# Data for crystals that contain gallium: band gap, elastic constant C33, Young's modulus and elastic constant C13

I used the unnamed code with PBE to calculate the band gap, elastic constant C33, Young's modulus and elastic constant C13 of 15 crystals that contain gallium. The table collects the results. Band gaps calculated with PBE are usually smaller than measured ones.

```
crystal     structure  band gap (eV)  C33 (GPa)  Young's modulus (GPa)  C13 (GPa)
GaIn2Sb2As       P3m1           0.00      84.90                     59         22
Ga7Sb3As4          R3           0.00     106.68                     81         24
AlGa2SbAs2       P3m1           0.00     116.58                     82         26
GaIn5P6          P31m           0.59     126.55                     84         31
Ga4SbAs2P       P-42m           0.00      94.45                     94         40
Ga2InAs2N        P3m1           0.00     142.69                     44         41
GaInS3       P6_3/mmc           0.00     126.61                     70         41
AlGa4As5        I-4m2           0.45     100.22                    100         43
Ga2S3            R-3c           0.30     143.40                     73         45
Ti6GaPb         P-6m2           0.00     211.96                     59         69
Ga2In3N5          R3m           0.00     279.79                    162         75
ScGa5N6          P3m1           1.87     312.52                    206         88
Sc4GaN5          R-3m           0.40     413.72                    300         88
ZnGaCu2        P4/mmm           0.00     112.27                     73        105
Ga2MoO6      P4_2/mnm           0.62     395.60                    231        129
```

Where the Young's modulus is higher, the band gap tends to be larger too. One deviation concerns Ga2In3N5 and Ga2S3: with 162 GPa against 73 GPa, Ga2In3N5 has the higher Young's modulus, yet its band gap, 0.00 eV, is smaller than the 0.30 eV of Ga2S3. A mean Young's modulus of 178 GPa is found for the 4 crystals that contain nitrogen, against 91 GPa for the remaining ones.